Below are calculated values of the defect formation energy and maximum shift of a host atom for 9 sulfur vacancies. The method throughout was rev-vdW-DF2, run in CP2K 2026.2.

```
crystal  crystal structure                                      defect  defect formation energy (eV)  max. shift of a host atom (Å)
TaS2              P6_3/mmc                 S vacancy, cell of 23 atoms                           1.1                           0.43
K2Sb4S7               C2/c   S vacancy (site 1 of 4), cell of 25 atoms                           1.6                           0.44
WS2               P6_3/mmc                 S vacancy, cell of 23 atoms                           3.5                           0.05
HfNbS4               P-3m1  S vacancy (next to 3 Hf), cell of 23 atoms                           4.2                           0.03
W3Se2S4               P3m1   S vacancy (site 1 of 4), cell of 35 atoms                           3.6                           0.07
TaWS4                P-6m2  S vacancy (next to 3 Ta), cell of 23 atoms                           3.2                           0.32
ReMo3S8               Pmm2   S vacancy (site 2 of 4), cell of 23 atoms                           1.8                           0.14
Ge2TeS                 R3m                 S vacancy, cell of 27 atoms                           2.5                           0.08
W3MoS8                Pmm2   S vacancy (site 1 of 4), cell of 23 atoms                           3.6                           0.05
```

Of the crystals listed, the S vacancy in K2Sb4S7 has the largest maximum shift of a host atom, at 0.44 Å, whilst the S vacancy in HfNbS4 has the smallest, at 0.03 Å. Where the maximum shift of a host atom is larger, the defect formation energy is mostly lower, though not in every case. It does not hold for the S vacancy in W3Se2S4 against the S vacancy in WS2: maximum shift of a host atom 0.07 Å against 0.05 Å, but defect formation energy 3.6 eV against 3.5 eV, so the defect formation energy of the S vacancy in W3Se2S4 is higher.